Crystals of space group P-4m2: elastic constant C13 and estimated Vickers hardness

The table lists elastic constant C13 and estimated Vickers hardness for 17 crystals of space group P-4m2, calculated with PET-OMat-S in UPET.

| crystal | C13 (GPa) | estimated Vickers hardness (GPa) |
|---|---|---|
| SiC3 | 123.6 | 37 |
| GaAlN2 | 133.4 | 17 |
| Si4GeC3 | 121.1 | 12 |
| Si3C | 96.1 | 11 |
| InB3P4 | 84.7 | 10 |
| Si7C | 67.1 | 10 |
| Si14GeC | 60.0 | 9 |
| Si7Sn | 52.5 | 7 |
| Ge3C | 67.2 | 7 |
| Si3Sn | 48.7 | 6 |
| GaAlAs2 | 44.5 | 6 |
| InBAs2 | 56.7 | 5 |
| Al2SbAs | 42.1 | 5 |
| SiGeSn2 | 33.1 | 5 |
| GaInAs2 | 38.1 | 4 |
| In2AsP | 39.9 | 4 |
| In4SbAsP2 | 37.4 | 4 |

Where the elastic constant C13 is higher, the estimated Vickers hardness is mostly higher as well. In2AsP departs from this. Its elastic constant C13 is higher than that of SiGeSn2 (39.9 GPa against 33.1 GPa), yet its estimated Vickers hardness is lower (4 GPa against 5 GPa).

Of the crystals listed, 6 contain arsenic. Their mean elastic constant C13 is 43.1 GPa, compared with 80.7 GPa for the others. Of the crystals listed, GaAlN2 has the highest elastic constant C13 (133.4 GPa) and SiGeSn2 the lowest elastic constant C13 (33.1 GPa).